### Table of density and mean nearest-neighbour distance for crystals of space group C2/m

The table lists the density and mean nearest-neighbour distance of 8 crystals of space group C2/m, calculated with PBEsol in GPAW. The mean atomic mass requires no calculation beyond the formula itself.

<table>
<tr><th>crystal</th><th>mean atomic mass (u)</th><th>density (g/cm³)</th><th>mean nearest-neighbour distance (Å)</th></tr>
<tr><td>TiW4</td><td>156.65</td><td>16.68</td><td>2.7051</td></tr>
<tr><td>Ta3W2C5</td><td>97.06</td><td>15.10</td><td>2.1771</td></tr>
<tr><td>Hf2Nb4C3</td><td>84.96</td><td>9.79</td><td>2.1765</td></tr>
<tr><td>W3Mo2Si10</td><td>68.28</td><td>8.48</td><td>2.5926</td></tr>
<tr><td>V3Se4</td><td>66.96</td><td>6.48</td><td>2.4619</td></tr>
<tr><td>Zn4TeSe2S</td><td>72.39</td><td>6.37</td><td>2.5541</td></tr>
<tr><td>BaFe2P2Cl2</td><td>54.55</td><td>4.54</td><td>2.3225</td></tr>
<tr><td>Li4BrCl3</td><td>26.75</td><td>2.58</td><td>2.5354</td></tr>
</table>

Of all entries, TiW4 has the highest density, 16.68 g/cm³, and Li4BrCl3 the lowest, 2.58 g/cm³. Most crystals with a higher density also show a higher mean atomic mass, although the pattern is not strict. Against this tendency, W3Mo2Si10 combines a higher density than Zn4TeSe2S (8.48 g/cm³ against 6.37 g/cm³) with a mean atomic mass that is lower (68.28 u against 72.39 u). Zn4TeSe2S is less dense than W3Mo2Si10 even though its atoms are heavier. The reason is the volume per atom: 18.9 Å³ for Zn4TeSe2S against 13.4 Å³ for W3Mo2Si10. Density is mean atomic mass divided by volume per atom, so the extra volume outweighs the extra mass.